## Minimum direct gaps for a set of crystals of space group P6_3mc that contain oxygen

Using HSE03 in VASP, we obtain the minimum direct gaps of 9 crystals of space group P6_3mc that contain oxygen. The table below lists the results. For the structures, we rely on a prior relaxation with PBE. The mean atomic mass is given by the formula and is not a calculated result.

```
crystal,minimum direct gap (eV),mean atomic mass (u)
AlPO4,6.76,20.3
AlNO4,6.09,17.5
HfSiO4,6.05,45.1
SiGeO4,5.74,27.5
TiSiO4,5.38,23.3
VAlO4,4.49,23.7
SnSiO4,4.34,35.1
AlSbO4,4.09,35.5
AlBiO4,2.00,50.0
```

Where the mean atomic mass is higher, the minimum direct gap is mostly smaller. Compared with VAlO4, HfSiO4 has a higher mean atomic mass, 45.1 u against 23.7 u, but a minimum direct gap that is larger, 6.05 eV against 4.49 eV. AlPO4 has the largest minimum direct gap in the table, 6.76 eV, and AlBiO4 has the smallest, 2.00 eV.